This file holds lattice parameter a, band gap and density for 7 crystals of the CsCl type. The values come from PBE calculations run in Quantum ESPRESSO.

| crystal | a (Å) | band gap (eV) | density (g/cm³) |
|---|---|---|---|
| TaMo | 3.228 | 0.000 | 13.675 |
| MnAu | 3.217 | 0.000 | 12.568 |
| FeNi | 2.853 | 0.000 | 8.188 |
| InCl | 3.847 | 1.258 | 4.382 |
| RbI | 4.487 | 3.341 | 3.904 |
| RbBr | 4.195 | 3.921 | 3.720 |
| RbCl | 4.000 | 4.760 | 3.137 |

The table shows a trend. Where the band gap is larger, the density is mostly lower. 3 crystals in the table contain rubidium. Their mean band gap is 4.007 eV, against 0.315 eV for the rest.